Table: formation energy, density and mean nearest-neighbour distance of crystals that contain hafnium

The following 9 crystals that contain hafnium were calculated with r2SCAN in the unnamed plane-wave code. The table gives their formation energy, density and mean nearest-neighbour distance. The column for mean atomic mass is derived from the formula of each crystal and involves no calculation.

```
crystal        structure  formation energy (eV/atom)  density (g/cm³)  mean atomic mass (u)  mean nearest-neighbour distance (Å)
HfZn3Al2Ga          C2/m                     −0.1704             6.65                 71.19                               2.7604
Hf3Ru2            P6_3/m                     −0.2351            12.50                147.52                               2.6130
ScHf3Al12           P4mm                     −0.4459             5.53                 56.51                               2.8215
HfTiSi4             C2/m                     −0.5404             6.15                 56.45                               2.5116
HfTaSi              Fmmm                     −0.6956            12.58                129.17                               2.6551
K4HfCO6             Imm2                     −2.1726             3.49                 36.91                               1.9428
Zr2HfSnTe2O6        Fmm2                     −2.4664             5.92                 69.24                               2.1894
Ba4ZrHfPb2O12     I4/mmm                     −2.7646             7.79                 71.27                               2.2747
ZrHf2GeO8           Pmm2                     −3.0958             8.22                 54.07                               1.9990
```

- Of the crystals in the table, HfZn3Al2Ga has the highest formation energy, at −0.1704 eV/atom, and ZrHf2GeO8 has the lowest formation energy, at −3.0958 eV/atom.
- There is a positive tendency: where the formation energy is higher, the mean nearest-neighbour distance is usually larger.
- K4HfCO6 is an exception to this: its formation energy is higher than that of Ba4ZrHfPb2O12 (−2.1726 eV/atom against −2.7646 eV/atom), yet its mean nearest-neighbour distance is smaller (1.9428 Å against 2.2747 Å).
- Splitting the table, the 4 crystals that contain oxygen give a mean formation energy of −2.6249 eV/atom and the others a mean of −0.4175 eV/atom.